The table lists the volume per atom and net spin moment per atom of 17 crystals of space group C2 that contain oxygen, calculated with PBE+U in VASP 6.6.1. Values of mean atomic mass follow from each formula and are not outputs of the calculations.

```
crystal,volume per atom (Å³),net moment per atom (μB),mean atomic mass (u)
VPb7Bi2O12,21.72,0.045,95.97
BaCr2Bi2O7,18.52,0.000,64.27
Sr3Ta2CoO9,13.25,0.200,55.18
MnMoBiO6,13.85,0.444,50.65
BaMn2Sb2O7,17.27,0.667,50.23
Sr8VGe2O14,15.49,0.040,44.85
Ba2SrV6O15,12.59,0.000,37.83
Sr4Mn9O17,13.22,1.233,37.23
Cr2Cd3Si4O14,11.92,0.261,33.81
V8ZnCo3O16,11.19,0.107,32.35
Mg2Mn9ZnO16,11.44,0.179,30.87
CaCr2SiO6,11.90,0.600,26.81
Ga2FeP3O12,14.01,0.278,26.68
Na7V2Co3O12,11.00,0.083,26.32
Li4NiTeO6,9.45,0.167,25.84
Ca2LiV3O9,11.04,0.133,25.59
Mg3NiSi4O12,11.09,0.100,21.80
```

Crystals with a higher mean atomic mass mostly have a larger volume per atom as well, though not without exception. The tendency does not hold for Ba2SrV6O15 and Ga2FeP3O12. With 37.83 u against 26.68 u, Ba2SrV6O15 leads in mean atomic mass, while its volume per atom of 12.59 Å³ is smaller than the 14.01 Å³ of Ga2FeP3O12. The tendency also fails for Sr3Ta2CoO9 relative to Sr8VGe2O14: despite a higher mean atomic mass (55.18 u against 44.85 u), Sr3Ta2CoO9 shows a smaller volume per atom, namely 13.25 Å³ against 15.49 Å³. Averaged over the 3 crystals that contain bismuth, the volume per atom is 18.03 Å³, compared with 12.49 Å³ for the rest.

Whether each of these crystals can be made is not shown by calculations of this kind. Some of them exist only on paper.